Below are the density, formation energy and volume per atom of 14 crystals of two elements. All values come from PBE calculations run in Quantum ESPRESSO 7.5.

\begin{tabular}{lrrr}
\hline
crystal & density (g/cm³) & formation energy (eV/atom) & volume per atom (Å³) \\
\hline
Ba3Ca (Cu3Au type) & 3.193 & 0.04 & 58.775 \\
SnS2 (Fd-3m) & 4.141 & -0.37 & 24.441 \\
CuH2 (P4\_2/mnm) & 4.184 & 0.26 & 8.673 \\
YIn3 (Cu3Au type) & 7.160 & -0.43 & 25.124 \\
ReO3 (ReO3 type) & 7.256 & -1.65 & 13.399 \\
CoTe (NiAs type) & 8.717 & 0.03 & 17.767 \\
Cu2Pb (I4/mmm) & 10.310 & 0.27 & 17.947 \\
Ag3Pd (Pnnm) & 10.434 & -0.04 & 17.110 \\
TaC (P6\_3/mmc) & 12.166 & -0.48 & 13.168 \\
AlW2 (P4\_2/mnm) & 14.198 & -0.04 & 15.386 \\
Ta3Nb (Fm-3m) & 14.467 & 0.00 & 18.244 \\
Ta2Co (I4/mcm) & 14.986 & -0.24 & 15.544 \\
AgW2 (Fmmm) & 15.857 & 0.43 & 16.600 \\
NbW3 (Ama2) & 15.926 & 0.07 & 16.798 \\
\hline
\end{tabular}

The density and the formation energy show no clear relation in this table.